**Table of mean nearest-neighbour distance, formation energy and density of states near the Fermi level for crystals that contain vanadium**

The table lists the mean nearest-neighbour distance, formation energy and density of states near the Fermi level of 8 crystals that contain vanadium. All values were calculated with r2SCAN in VASP 6.6.1.

```
crystal     structure  mean nearest-neighbour distance (Å)  formation energy (eV/atom)  DOS within 0.2 eV of the Fermi level (states/eV per atom)
V4CN3            Cmmm                                2.031                       −1.03                                                       0.75
TiVCN          P4/mmm                                2.089                       −1.24                                                       0.52
VPb2O4         I4/mmm                                2.123                       −1.82                                                       0.23
TiTaVC3          Imm2                                2.139                       −0.80                                                       0.37
TaVN2            Pmm2                                2.141                       −1.31                                                       0.07
HfTiV2Si4         R3m                                2.499                       −0.33                                                       0.69
NbV3Si4          Pmmm                                2.519                       −0.30                                                       0.62
V3Pt       Cu3Au type                                2.695                       −0.27                                                       1.52
```

The formation energy tends to follow the density of states near the Fermi level. When the density of states near the Fermi level is higher, the formation energy is mostly higher. V4CN3 and NbV3Si4 go against this trend. V4CN3 has the higher density of states near the Fermi level of the two, 0.75 states/eV per atom against 0.62 states/eV per atom. Yet its formation energy is lower: −1.03 eV/atom against −0.30 eV/atom. The density of states near the Fermi level ranges from 0.07 states/eV per atom for TaVN2 to 1.52 states/eV per atom for V3Pt.